Calculated values of volume per atom, density, Drude plasma energy and formation energy across crystals with the cubic Laves structure

Using the unnamed code at the r2SCAN level, we calculated the volume per atom, density, Drude plasma energy and formation energy of 9 crystals with the cubic Laves structure. The results are tabulated below.

| crystal | volume per atom (Å³) | density (g/cm³) | Drude plasma energy (eV) | formation energy (eV/atom) |
|---|---|---|---|---|
| InCu2 | 14.64 | 9.148 | 6.49 | −0.034 |
| ZrW2 | 18.51 | 13.724 | 4.57 | −0.141 |
| BaRh2 | 20.23 | 9.391 | 4.09 | −0.151 |
| TaBe2 | 11.49 | 9.589 | 3.47 | −0.217 |
| SrRh2 | 18.95 | 8.571 | 4.48 | −0.277 |
| SrAl2 | 23.52 | 3.332 | 5.35 | −0.292 |
| LuAl2 | 19.05 | 6.653 | 4.31 | −0.554 |
| LaPt2 | 19.95 | 14.677 | 3.12 | −1.162 |
| YPt2 | 18.63 | 14.233 | 3.71 | −1.187 |

Sorting the table by Drude plasma energy shows the density generally decreasing, with some exceptions. For InCu2 and LuAl2 the pattern is reversed: InCu2 has the higher Drude plasma energy (6.49 eV vs 4.31 eV) but the higher density (9.148 g/cm³ vs 6.653 g/cm³). The highest Drude plasma energy in the table belongs to InCu2, at 6.49 eV, and the lowest to LaPt2, at 3.12 eV.